CHGNet 0.3.0 calculations in the chgnet package gave the outward shift of the neighbours and maximum shift of a host atom listed here for 10 point defects in crystals that contain gallium.

```
crystal	crystal structure	defect	mean outward shift of neighbours (Å)	max. shift of a host atom (Å)
Ga2O3	Ia-3	Ga vacancy (site 1 of 2), cell of 39 atoms	0.064	0.21
GaAlAs2	P3m1	Al vacancy (site 3 of 3), cell of 35 atoms	-0.379	0.56
Al4GaAsP4	R3m	As-on-Ga antisite, cell of 70 atoms	0.065	0.07
Ga2CdSe4	I-4	Ga vacancy (site 1 of 2), cell of 34 atoms	-0.548	0.78
GaAlN2	C222	Ga-on-Al antisite, −0.5% biaxial strain in the (110) plane, cell of 32 atoms	0.049	0.05
AlGa2As2P	Pm	Ga vacancy (site 2 of 4), cell of 23 atoms	-0.312	0.38
Ga2InSbP2	I-4m2	Ga vacancy, cell of 29 atoms	-0.266	0.43
AlGa3O6	Cm	Al-on-Ga antisite (site 1 of 3), cell of 30 atoms	-0.065	0.09
Al3Ga2Sb3P2	R3m	Ga vacancy (site 1 of 2), cell of 39 atoms	-0.176	0.26
Ga4SbAs3	R3m	As-on-Sb antisite, cell of 32 atoms	-0.113	0.17
```

Of the crystals listed, the Ga vacancy in Ga2CdSe4 had the largest maximum shift of a host atom, 0.78 Å, and the Ga-on-Al antisite in GaAlN2 the smallest maximum shift of a host atom, 0.05 Å. Where the outward shift of the neighbours was larger, the maximum shift of a host atom was mostly smaller. The Ga vacancy in Ga2O3 and the Al-on-Ga antisite in AlGa3O6 did not fit the tendency. The Ga vacancy in Ga2O3 had the larger outward shift of the neighbours, 0.064 Å against -0.065 Å, and still the larger maximum shift of a host atom, 0.21 Å against 0.09 Å.